# Mean nearest-neighbour distance and density of crystals that contain copper

In this section we look at 10 crystals that contain copper, whose mean nearest-neighbour distance and density were calculated with PBE in VASP and are given in the table below. We should add that the mean atomic mass does not come from the calculations, since it is fixed by the chemical formula alone.

| crystal | mean nearest-neighbour distance (Å) | density (g/cm³) | mean atomic mass (u) |
|---|---|---|---|
| BeCuAs (P6_3/mmc) | 2.380 | 5.69 | 49.16 |
| GaCuSe2 (I-42d) | 2.443 | 5.32 | 72.80 |
| SrCu2As2 (Fmmm) | 2.651 | 6.21 | 72.91 |
| AlCuS2 (I-42d) | 2.292 | 3.42 | 38.66 |
| CuSe (NiAs type) | 2.599 | 6.87 | 71.26 |
| Al2NiCu (Imm2) | 2.508 | 5.57 | 44.05 |
| Al8Cu2PtRh (C222) | 2.560 | 5.73 | 53.41 |
| Cu3Pd3Sn2 (R-3m) | 2.658 | 9.83 | 93.41 |
| Cs2InCuI6 (Fm-3m) | 3.143 | 4.89 | 120.56 |
| RbHfCuN2 (P-4m2) | 2.301 | 6.26 | 71.10 |

Of the crystals in the table, Cs2InCuI6 has the largest mean nearest-neighbour distance, 3.143 Å, and AlCuS2 the smallest, 2.292 Å. The table suggests that the mean atomic mass generally follows the mean nearest-neighbour distance: crystals whose mean nearest-neighbour distance is larger mostly have a mean atomic mass that is higher too. Looking closely, Al2NiCu and RbHfCuN2 do not fit the pattern. The mean nearest-neighbour distance is 2.508 Å for Al2NiCu and 2.301 Å for RbHfCuN2, while the mean atomic mass is 44.05 u for Al2NiCu and 71.10 u for RbHfCuN2, so the mean atomic mass of Al2NiCu is lower.